# Electron affinity and minimum direct gap of films that contain sulfur: calculated values

In the table, calculated values of the electron affinity and minimum direct gap are given for 13 films that contain sulfur. The calculations were performed with VASP 6.6.1 at the rSCAN level. Structural relaxation had been performed with PBEsol before the calculations reported here.

| crystal | crystal structure | film | electron affinity (eV) | minimum direct gap (eV) |
|---|---|---|---|---|
| KHS(110) | Pmc2_1 | 4.1 Å | 1.01 | 3.513 |
| CsLuS2(11-20) | P6_3/mmc | 9.9 Å | 1.66 | 2.521 |
| Na2SO4(010) | Fddd | 7.3 Å | 1.75 | 4.991 |
| Mg4TeS3(11-20) | P3m1 | 4.2 Å | 3.03 | 3.071 |
| TlBiS2(11-20) | R-3m | 4.1 Å | 3.06 | 2.336 |
| Pb2SeS(100) | Pmn2_1 | 8.6 Å | 3.46 | 1.360 |
| ZnHgSeS(11-20) | P3m1 | 4.0 Å | 3.83 | 2.196 |
| Ge5Te3S2(010) | Cm | 8.0 Å | 4.08 | 0.952 |
| AgBi2S3Br(010) | P2_1/m | 10.0 Å | 4.14 | 1.439 |
| Si2SO3(0001) | – | 7 Å, S at the surface | 4.15 | 3.365 |
| ZnCd2Hg2S5(100) | Imm2 | 6.1 Å | 4.37 | 1.548 |
| In2S3(0001) | R-3c | 5.9 Å | 4.38 | 1.843 |
| In2CS(11-20) | P3m1 | 5.7 Å | 4.51 | 0.413 |

The electron affinity ranges from 1.01 eV for KHS(110) to 4.51 eV for In2CS(11-20). A tendency is observed for the minimum direct gap to be smaller where the electron affinity is larger. Si2SO3(0001) goes against this: its electron affinity is larger than that of Pb2SeS(100) (4.15 eV against 3.46 eV), yet its minimum direct gap is larger (3.365 eV against 1.360 eV). A pair with closely matching electron affinities is formed by Ge5Te3S2(010) (4.08 eV) and Si2SO3(0001) (4.15 eV). Their minimum direct gaps are nevertheless clearly apart, at 0.952 eV and 3.365 eV.